The table below lists density, formation energy and volume per atom for 8 crystals of space group C2/m. These are calculated values, obtained with PBE using SIESTA. The mean atomic mass is listed for reference. It is fixed by the formula rather than computed.

```
crystal   mean atomic mass (u)  density (g/cm³)  formation energy (eV/atom)  volume per atom (Å³)
Sc5AlN6                  27.98              4.2                     -2.0139                 11.07
ZrW5N6                   91.21             13.5                     -0.3770                 11.19
V2Co3Cu3                 58.67              8.4                      0.0110                 11.56
MgHfO3                   50.16              6.5                     -3.1383                 12.89
Bi4PClO4                 96.63              8.1                     -0.8906                 19.74
In3Au5O4                116.11              9.5                     -0.1448                 20.25
InAuSn                  143.50              9.5                     -0.0844                 25.04
Pb6SeS5                 123.54              7.3                     -0.6806                 27.93
```

Of all the entries, V2Co3Cu3 comes out with the highest formation energy (0.0110 eV/atom) and MgHfO3 with the lowest (-3.1383 eV/atom). If you compare densities and formation energies, the crystals with the higher densities mostly also have the higher formation energies. ZrW5N6 and V2Co3Cu3 are a case where the trend breaks. Although ZrW5N6 has the higher density, at 13.5 g/cm³ versus 8.4 g/cm³, its formation energy is lower, at -0.3770 eV/atom versus 0.0110 eV/atom.